Computed Poisson's ratio and mean nearest-neighbour distance of crystals that contain sulfur

This memo reports Poisson's ratio and mean nearest-neighbour distance for 9 crystals that contain sulfur. All values come from r2SCAN+rVV10 calculations in VASP.

| crystal | Poisson's ratio | mean nearest-neighbour distance (Å) |
|---|---|---|
| SnS (Pnma) | 0.2275 | 2.633 |
| SnS (NiAs type) | 0.3111 | 2.913 |
| PbS (NiAs type) | 0.2969 | 2.990 |
| SnS2 (Fd-3m) | 0.2317 | 2.569 |
| SnS2 (I-42d) | 0.2579 | 2.410 |
| WS2 (Pa-3) | 0.3231 | 2.416 |
| SnS (rock salt) | 0.2679 | 2.890 |
| Ge2SeS (Pmc2_1) | 0.2098 | 2.456 |
| HfSnSe2S2 (P2/m) | 0.2532 | 2.604 |

At 0.3231, the Poisson's ratio of WS2 is the highest in the set. Ge2SeS has the lowest, 0.2098. We see no clear trend linking the Poisson's ratio to the mean nearest-neighbour distance in these data.